**Single layers: ionisation energy and electron affinity**

All ionisation energy and electron affinity values in the following table come from WC calculations in Quantum ESPRESSO. The table covers 10 single layers. The crystal structures come from an earlier relaxation with PBE.

```
crystal	ionisation energy (eV)	electron affinity (eV)
Hf3SnS8	6.555	6.523
BiSbS3	6.015	5.287
BiSbSe3	5.665	5.154
Bi3AsTe3Se3	5.432	4.849
ScSbTe2Se	5.203	4.699
GeBiSbTe4	5.147	4.327
As2S3	5.996	3.759
GeSe	4.602	3.495
GeTe	4.307	3.483
GeS	5.134	3.470
```

A higher ionisation energy tends to come with a larger electron affinity here, although the pattern is not strict. Not every pair fits. The electron affinity of As2S3 is smaller than that of Bi3AsTe3Se3 (3.759 eV against 4.849 eV), although the ionisation energy of As2S3 is higher (5.996 eV against 5.432 eV). BiSbS3 and As2S3 have nearly the same ionisation energy (6.015 eV and 5.996 eV) but clearly different electron affinities (5.287 eV and 3.759 eV). No crystal in the table has an electron affinity above that of Hf3SnS8 (6.523 eV) or below that of GeS (3.470 eV). I split the table into the 4 crystals that contain germanium and the remaining ones. Their mean electron affinities are 3.694 eV and 5.045 eV.